The table collects calculated net spin moment per atom and density of states near the Fermi level for 11 films that contain cobalt. The method was vdW-DF-cx, and the program SIESTA. The geometries were not relaxed with the method used here but beforehand with PBEsol.

| crystal | crystal structure | film | net moment per atom (μB) | DOS within 0.2 eV of the Fermi level (states/eV per atom) |
|---|---|---|---|---|
| MnGaCo2(110) | Heusler | 4.0 Å | 1.3 | 1.2 |
| Co2CuAg(010) | Cm | 6.5 Å | 0.9 | 1.0 |
| Fe5CoNi2(010) | Cmm2 | 9.6 Å | 2.0 | 1.1 |
| FeCo3(001) | – | 8 Å, Fe at the surface | 1.9 | 1.1 |
| CoRh(11-20) | WC type | 6.5 Å | 1.2 | 1.6 |
| InCo(110) | CsCl type | 8.7 Å | 0.1 | 1.1 |
| CoCu(100) | C2/m | 16.2 Å | 0.8 | 1.0 |
| AlCo3(001) | – | 8 Å, Al at the surface | 1.0 | 1.2 |
| CoNiRu(010) | Pmm2 | 8.9 Å | 0.6 | 1.5 |
| FeCo2(001) | Cmcm | 8.1 Å | 1.9 | 1.1 |
| Fe3Co2Ni5(110) | – | 9 Å, Co at the surface | 1.5 | 1.0 |

There is no obvious connection here between net spin moment per atom and density of states near the Fermi level.